**Computed formation energy, mean nearest-neighbour distance, density and density of states near the Fermi level for crystals of three elements**

Calculations with PBEsol in VASP gave the formation energy, mean nearest-neighbour distance, density and density of states near the Fermi level of 18 crystals of three elements, which are listed in the table.

<table>
<tr><th>crystal</th><th>formation energy (eV/atom)</th><th>mean nearest-neighbour distance (Å)</th><th>density (g/cm³)</th><th>DOS within 0.2 eV of the Fermi level (states/eV per atom)</th></tr>
<tr><td>Ga3AsN2 (Imm2)</td><td>-0.302</td><td>2.04</td><td>5.984</td><td>0.06</td></tr>
<tr><td>Zn2Sn2C3 (R3m)</td><td>0.876</td><td>2.10</td><td>6.689</td><td>0.14</td></tr>
<tr><td>AlInO2 (R-3m)</td><td>-2.071</td><td>2.15</td><td>6.235</td><td>0.11</td></tr>
<tr><td>BSi2Sb (I-42d)</td><td>0.133</td><td>2.18</td><td>4.282</td><td>0.09</td></tr>
<tr><td>Hf4CN3 (C2/m)</td><td>-1.786</td><td>2.25</td><td>13.799</td><td>0.26</td></tr>
<tr><td>ZrNbC2 (R-3m)</td><td>-0.813</td><td>2.26</td><td>7.326</td><td>0.31</td></tr>
<tr><td>AlBSb2 (Cm)</td><td>0.443</td><td>2.28</td><td>6.084</td><td>0.32</td></tr>
<tr><td>Re3Sb2S3 (P-62m)</td><td>0.321</td><td>2.49</td><td>10.514</td><td>0.60</td></tr>
<tr><td>TaW2Si3 (Cm)</td><td>-0.321</td><td>2.53</td><td>11.932</td><td>0.48</td></tr>
<tr><td>Mg3WS6 (Fm-3m)</td><td>-0.345</td><td>2.53</td><td>3.545</td><td>0.53</td></tr>
<tr><td>Fe3PdPt (P4mm)</td><td>-0.068</td><td>2.58</td><td>12.088</td><td>0.74</td></tr>
<tr><td>TiCu2Ir (F-43m)</td><td>-0.261</td><td>2.58</td><td>11.526</td><td>0.64</td></tr>
<tr><td>HfNbSi2 (Pmmm)</td><td>-0.468</td><td>2.64</td><td>8.413</td><td>0.55</td></tr>
<tr><td>Ta3AlRu2 (P4/mmm)</td><td>-0.231</td><td>2.73</td><td>13.355</td><td>0.70</td></tr>
<tr><td>AuPd2Sn (Ama2)</td><td>-0.370</td><td>2.77</td><td>13.304</td><td>0.48</td></tr>
<tr><td>Li3Mg3Ag2 (Amm2)</td><td>-0.150</td><td>2.85</td><td>3.565</td><td>0.35</td></tr>
<tr><td>Al4Sb3As (Cmmm)</td><td>0.131</td><td>2.88</td><td>5.519</td><td>0.45</td></tr>
<tr><td>Sc2ZnPb (P4/mmm)</td><td>-0.370</td><td>2.95</td><td>7.306</td><td>0.64</td></tr>
</table>

- The density of states near the Fermi level was highest for Fe3PdPt, with 0.74 states/eV per atom, and lowest for Ga3AsN2, with 0.06 states/eV per atom.
- Crystals with a larger mean nearest-neighbour distance mostly had a higher density of states near the Fermi level as well.
- Li3Mg3Ag2 (mean nearest-neighbour distance 2.85 Å, density of states near the Fermi level 0.35 states/eV per atom) and Re3Sb2S3 (mean nearest-neighbour distance 2.49 Å, density of states near the Fermi level 0.60 states/eV per atom) did not fit: the crystal with the larger mean nearest-neighbour distance had the lower density of states near the Fermi level.
- For the 3 entries that contain carbon, the mean density of states near the Fermi level came to 0.24 states/eV per atom. For the others it came to 0.45 states/eV per atom.